Computed mean nearest-neighbour distance, band gap, ionisation energy and electron affinity for a set of single layers

The table below lists the mean nearest-neighbour distance, band gap, ionisation energy and electron affinity of 10 single layers, all calculated with r2SCAN+SOC in the unnamed plane-wave code.

| crystal | mean nearest-neighbour distance (Å) | band gap (eV) | ionisation energy (eV) | electron affinity (eV) |
|---|---|---|---|---|
| WMoSe4 | 2.53 | 1.4 | 5.279 | 3.89 |
| Cu2SO4 | 1.59 | 2.4 | 5.432 | 3.03 |
| WS2 | 2.41 | 1.7 | 5.710 | 4.05 |
| NbReS4 | 2.40 | 1.2 | 5.879 | 4.69 |
| ZrPtSnSe6 | 2.57 | 0.9 | 5.919 | 5.05 |
| WMoS4 | 2.40 | 1.7 | 5.923 | 4.26 |
| ZrHfSnSe6 | 2.69 | 0.3 | 6.035 | 5.71 |
| WO2 | 2.03 | 1.5 | 6.566 | 5.06 |
| ZrS2 | 2.57 | 1.5 | 6.774 | 5.23 |
| MoO2 | 2.03 | 1.0 | 6.892 | 5.86 |

There is a general tendency for the electron affinity to be larger where the ionisation energy is higher. A counterexample is provided by Cu2SO4 and WMoSe4. With an ionisation energy of 5.432 eV, Cu2SO4 lies above WMoSe4 at 5.279 eV, but its electron affinity, at 3.03 eV, is smaller than the 3.89 eV found for WMoSe4. Of the crystals in the table, MoO2 has the highest ionisation energy, at 6.892 eV, and WMoSe4 the lowest, at 5.279 eV.